In the table that follows, 11 crystals of space group P-4m2 are listed together with their density, formation energy and mean nearest-neighbour distance, as calculated with r2SCAN in VASP. No calculation enters the mean atomic mass, which is fixed by the formula of each crystal.

```
crystal      density (g/cm³)  mean atomic mass (u)  formation energy (eV/atom)  mean nearest-neighbour distance (Å)
Ga2AsN                 5.749                 57.09                     -0.2230                               2.1405
Hg6Te5S                7.652                156.13                     -0.1797                               2.7879
Sr3Sc3In2C2            4.384                 65.14                     -0.2031                               2.6155
GaInSb2                5.553                107.02                     -0.2167                               2.7193
ZrHfO4                 8.318                 55.62                     -3.8269                               2.0648
AlAgSe2                4.953                 73.20                     -0.7055                               2.4712
InCuSe2                5.677                 84.08                     -0.5593                               2.4737
BiSbO4                 8.624                 65.79                     -1.1958                               2.1639
YTaGa3Ag3              9.053                100.33                     -0.0930                               2.8396
TaBiO4                10.115                 75.65                     -2.1603                               2.1288
Mn3PtAs                7.333                 86.96                     -0.1538                               2.5042
```

At one end of the range lies YTaGa3Ag3, with a formation energy of -0.0930 eV/atom, and at the other end lies ZrHfO4, with a formation energy of -3.8269 eV/atom. The mean nearest-neighbour distance and the formation energy are broadly related in the same sense, a larger mean nearest-neighbour distance usually going with a higher formation energy. An exception is provided by GaInSb2 and Mn3PtAs. The mean nearest-neighbour distance is larger for GaInSb2, at 2.7193 Å compared with 2.5042 Å, yet the formation energy of GaInSb2 is lower, at -0.2167 eV/atom compared with -0.1538 eV/atom. A similar exception is presented by AlAgSe2 relative to Ga2AsN. The mean nearest-neighbour distance of AlAgSe2 is larger (2.4712 Å against 2.1405 Å), while its formation energy is lower, with -0.7055 eV/atom compared with -0.2230 eV/atom.